The table below collects the ionisation energy and layer spacing for 7 sheets that contain hydrogen, computed with r2SCAN+rVV10 in VASP.

| crystal | form | ionisation energy (eV) | layer spacing (Å) |
|---|---|---|---|
| NiH2O2 | 3 layers | 2.83 | 4.47 |
| SnPHO3 | 2 layers | 6.19 | 6.08 |
| SiH | 4 layers | 5.30 | 4.98 |
| MgH2O2 | 4 layers | 4.64 | 4.61 |
| CdH2O2 | 2 layers | 4.55 | 4.58 |
| FeH2O2 | 2 layers | 1.24 | 4.47 |
| GeH | 3 layers | 5.01 | 4.97 |

There's a trend here: go to a larger layer spacing and the ionisation energy tends to be higher too. Nothing in the table has an ionisation energy above that of SnPHO3, 6.19 eV, or below that of FeH2O2, 1.24 eV.